Values of density and volume per atom were calculated for 11 crystals that contain germanium using PET-OMAD-S in UPET and are tabulated here. The column for mean atomic mass is derived from the formula of each crystal and involves no calculation.

```
crystal,mean atomic mass (u),density (g/cm³),volume per atom (Å³)
Ge2Bi2Te5 (Cm),133.47,7.09,31.25
GeSn2Te3 (P-3m1),115.47,6.59,29.09
Ca2Ge2Te3Se3 (Cm),84.51,5.09,27.58
La6GaIn8Ge (I4/m),118.40,7.16,27.46
SiGe (zinc blende),50.36,3.94,21.20
TiPtSiGe (P2_1),85.92,9.10,15.67
MoSiGe (P2_1/m),65.55,7.41,14.68
WMoSi2Ge2 (Amm2),80.20,9.45,14.09
HfGe2N4 (Pm),54.25,6.56,13.72
HfTiGe2O6 (Fm-3m),46.76,6.32,12.29
Cr3Ge (Pm-3n),57.15,8.18,11.60
```

Crystals with a larger volume per atom tend to have a higher mean atomic mass as well, though not without exception. One exception is SiGe compared with WMoSi2Ge2. Its volume per atom of 21.20 Å³ exceeds the 14.09 Å³ of WMoSi2Ge2, while its mean atomic mass of 50.36 u is lower than the 80.20 u of WMoSi2Ge2. Crystals that contain tellurium, 3 in total, average 29.31 Å³ in volume per atom, compared with 16.34 Å³ for the remaining ones.